Zirconium vacancies in crystals that contain sulfur: defect formation energy and maximum gap near the Fermi level

Listed below are the defect formation energy and maximum gap near the Fermi level of 10 zirconium vacancies in crystals that contain sulfur. All values were calculated with PBE+D3(BJ) using GPAW 26.7.0.

| crystal | crystal structure | defect | defect formation energy (eV) | max. gap near the Fermi level (eV) |
|---|---|---|---|---|
| ZrSnSe2S2 | P3m1 | Zr vacancy, cell of 23 atoms | 6.5 | 0.97 |
| ZrHfSe2S2 | P3m1 | Zr vacancy, cell of 23 atoms | 6.5 | 0.76 |
| ZrSnS4 | P3m1 | Zr vacancy, cell of 23 atoms | 6.8 | 1.11 |
| Zr2SeS3 | P-3m1 | Zr vacancy (site 2 of 3), cell of 35 atoms | 7.2 | 0.37 |
| ZrHfS4 | P2/m | Zr vacancy, cell of 23 atoms | 7.3 | 1.00 |
| ZrHf2SeS5 | P3m1 | Zr vacancy, cell of 35 atoms | 6.9 | 0.59 |
| ZrS2 | CdI2 type | Zr vacancy, cell of 26 atoms | 2.0 | 0.97 |
| ZrHfSeS3 | P3m1 | Zr vacancy, cell of 23 atoms | 6.1 | 0.78 |
| ZrHfSe3S | P3m1 | Zr vacancy, cell of 23 atoms | 6.5 | 0.47 |
| Zr2Sn2Se5S3 | Cm | Zr vacancy (next to 2 S and 4 Se), cell of 23 atoms | 6.7 | 0.67 |

Among the crystals listed, the maximum gap near the Fermi level is largest for the Zr vacancy in ZrSnS4 at 1.11 eV and smallest for the Zr vacancy in Zr2SeS3 at 0.37 eV. Sorting by the defect formation energy does not bring the maximum gap near the Fermi level into any recognisable order. All defects are taken as neutral. Their energies are given for atoms exchanged with the pure elements.